We calculated the mean nearest-neighbour distance and surface energy of 11 films with (010) faces that contain molybdenum with PET-OMAD-S, using UPET 0.3.1, and the results are given below.

```
crystal          crystal structure    film  mean nearest-neighbour distance (Å)  surface energy (J/m²)
WMo(010)                      Cmmm  13.5 Å                                2.675                   3.24
WMoSi3Ge(010)                 Amm2   4.6 Å                                2.521                   2.05
WMoO4(010)                    Cmmm   7.0 Å                                1.930                   1.41
TiTaMo2(010)                  Imm2   4.4 Å                                2.582                   2.61
HfMoAs2(010)                  Imm2   3.5 Å                                2.561                   1.77
WMo3Si8(010)                  Immm   7.9 Å                                2.541                   2.43
TiMo2(010)                    Fmmm  11.4 Å                                2.663                   2.54
W3Mo(010)                   P2_1/m   8.9 Å                                2.654                   3.36
W2MoSi4Ge2(010)               Imm2   4.9 Å                                2.478                   2.28
NbWMo(010)                    Fmm2  11.2 Å                                2.700                   2.91
W4Mo(010)                     Fmmm   9.0 Å                                2.659                   3.38
```

As a tendency, crystals with a higher surface energy also showed a larger mean nearest-neighbour distance. W4Mo(010) and NbWMo(010) went against this. W4Mo(010) had the higher surface energy, 3.38 J/m² against 2.91 J/m², but its mean nearest-neighbour distance, 2.659 Å, was smaller than the 2.700 Å of NbWMo(010). W3Mo(010) and TiMo2(010) likewise departed from the tendency. With 3.36 J/m², W3Mo(010) had a higher surface energy than TiMo2(010), which had 2.54 J/m², but the mean nearest-neighbour distance of W3Mo(010) (2.654 Å) was smaller than that of TiMo2(010) (2.663 Å). At the top of the range in surface energy stood W4Mo(010) with 3.38 J/m², and at the bottom WMoO4(010) with 1.41 J/m².